This table brings together 16 crystals of two elements and their densities of states near the Fermi level. The numbers come from optB88-vdW calculations run in SIESTA. All calculations start from crystal structures relaxed with PBE. We did not calculate the mean atomic mass. It is simply worked out from the chemical formula.

| crystal | structure | DOS within 0.2 eV of the Fermi level (states/eV per atom) | mean atomic mass (u) |
|---|---|---|---|
| WSi2 | I4/mmm | 0.08 | 80.0 |
| ZrB2 | P6/mmm | 0.10 | 37.6 |
| MoP2 | C2/m | 0.24 | 52.6 |
| Hg5Sn | R32 | 0.32 | 186.9 |
| Cu3Pt | P2/m | 0.38 | 96.4 |
| Tl2Au | I4/mcm | 0.39 | 201.9 |
| ZrTe | Pnma | 0.40 | 109.4 |
| MoO2 | P4_2/mnm | 0.41 | 42.6 |
| FeCu4 | R-3m | 0.51 | 62.0 |
| W5Mo2 | C2/m | 0.53 | 158.7 |
| TaW | P4/nmm | 0.61 | 182.4 |
| TaPd | P4/nmm | 0.61 | 143.7 |
| TaRe | P4/nmm | 0.66 | 183.6 |
| ZrPd5 | F-43m | 0.73 | 103.9 |
| FeRh | CsCl type | 1.04 | 79.4 |
| Li3Fe | Cu3Au type | 1.35 | 19.2 |

For these crystals, the density of states near the Fermi level and the mean atomic mass appear to vary independently of each other. If we split the table, the 3 crystals that contain iron come to a mean density of states near the Fermi level of 0.97 states/eV per atom, against 0.42 states/eV per atom for all others.